# Calculated volume per atom and density of crystals of space group P3m1

Calculations with LDA, performed in SIESTA 5.4.2, provide the volume per atom and density of the 6 crystals of space group P3m1 gathered in the following table. Unlike the other columns, the mean atomic mass is fixed by the formula and needs no calculation.

| crystal | volume per atom (Å³) | mean atomic mass (u) | density (g/cm³) |
|---|---|---|---|
| CdHg2Te3 | 34.10 | 149 | 7.27 |
| In4Sb2AsP | 30.08 | 101 | 5.58 |
| Ga4In4Se5S3 | 24.84 | 77 | 5.14 |
| NbGe2Sb | 23.59 | 90 | 6.33 |
| TaSiSnC | 16.03 | 85 | 8.80 |
| AlBSbN | 15.14 | 43 | 4.76 |

On the whole, the volume per atom is larger where the mean atomic mass is higher, although the trend is not strict. Not every pair follows this pattern. Although NbGe2Sb has a higher mean atomic mass than Ga4In4Se5S3, 90 u versus 77 u, its volume per atom of 23.59 Å³ is smaller than that of Ga4In4Se5S3, which is 24.84 Å³.